**Calculated defect formation energy and maximum atomic spin moment for aluminium vacancies**

For 10 aluminium vacancies we calculated the defect formation energy and maximum atomic spin moment with PBE, using Quantum ESPRESSO, and the results are collected in the following table.

| crystal | crystal structure | defect | defect formation energy (eV) | max. spin moment of an atom (μB) |
|---|---|---|---|---|
| AlFe2BiO6 | R3 | Al vacancy, cell of 39 atoms | 7.060 | 3.379 |
| Al3CoPtRh | P4mm | Al vacancy (next to 4 Pt and 4 Rh), cell of 23 atoms | 1.631 | 0.489 |
| ScAlO3 | C2/m | Al vacancy, cell of 29 atoms | 11.147 | 0.487 |
| Al5GaN6 | Cm | Al vacancy (site 2 of 5), cell of 35 atoms | 9.049 | 0.484 |
| Ga3AlN4 | P-43m | Al vacancy, cell of 31 atoms | 8.770 | 0.463 |
| CdAl2O4 | spinel | Al vacancy, cell of 27 atoms | 10.650 | 0.374 |
| Al3InO6 | R3 | Al vacancy (site 2 of 3), cell of 39 atoms | 11.639 | 0.331 |
| AlInO3 | R32 | Al vacancy, cell of 39 atoms | 11.226 | 0.274 |
| Ti4Al11Ni | P4mm | Al vacancy (site 7 of 7), cell of 31 atoms | 1.948 | 0.257 |
| VAl3 | I4/mmm | Al vacancy (site 2 of 2), cell of 35 atoms | 1.820 | 0.254 |

In this table the defect formation energy and the maximum atomic spin moment are not related in any clear way. The highest defect formation energy belongs to the Al vacancy in Al3InO6 (11.639 eV). The lowest defect formation energy belongs to the Al vacancy in Al3CoPtRh (1.631 eV). The mean defect formation energy is 10.344 eV for the 5 crystals that contain oxygen and 4.644 eV for those that do not.

All defects are neutral, and their energies refer to atoms exchanged with the pure elements.